## Mean nearest-neighbour distance and density for a set of crystals of space group P4/mmm

With MACE-MPA-0 in MACE, the mean nearest-neighbour distance and density were calculated for 15 crystals of space group P4/mmm. The table collects the results. Mean atomic masses are derived from the formulas and do not come from the calculations.

| crystal | mean atomic mass (u) | mean nearest-neighbour distance (Å) | density (g/cm³) |
|---|---|---|---|
| LiMg6CrO8 | 21 | 2.0564 | 3.609 |
| LiInO2 | 38 | 2.0314 | 5.997 |
| MnAl2Co | 42 | 2.5113 | 5.717 |
| MgCo2CuN | 44 | 2.0406 | 6.195 |
| Ba2VSiO6 | 45 | 2.0714 | 6.183 |
| LuYTi2O6 | 46 | 2.0918 | 6.491 |
| MgZnSn2O4 | 49 | 2.3438 | 5.799 |
| K2PtCl4 | 59 | 2.6127 | 3.176 |
| SrMg2Ag | 61 | 3.1122 | 3.805 |
| MoSiGe | 66 | 2.6364 | 7.476 |
| YGa5Co | 71 | 2.6262 | 6.736 |
| RuSnPb2O6 | 73 | 2.1846 | 9.016 |
| TaNiSi2 | 74 | 2.6124 | 9.171 |
| CuGe3TeSe3 | 81 | 2.7752 | 6.028 |
| Zr3HfSe8 | 90 | 2.8451 | 6.323 |

As a tendency, mean atomic mass and mean nearest-neighbour distance rise together. Entries with a higher mean atomic mass generally show a larger mean nearest-neighbour distance. Against this tendency, RuSnPb2O6 has a higher mean atomic mass than K2PtCl4 (73 u against 59 u) but a smaller mean nearest-neighbour distance (2.1846 Å against 2.6127 Å). The largest mean nearest-neighbour distance in the table belongs to SrMg2Ag, at 3.1122 Å, and the smallest to LiInO2, at 2.0314 Å.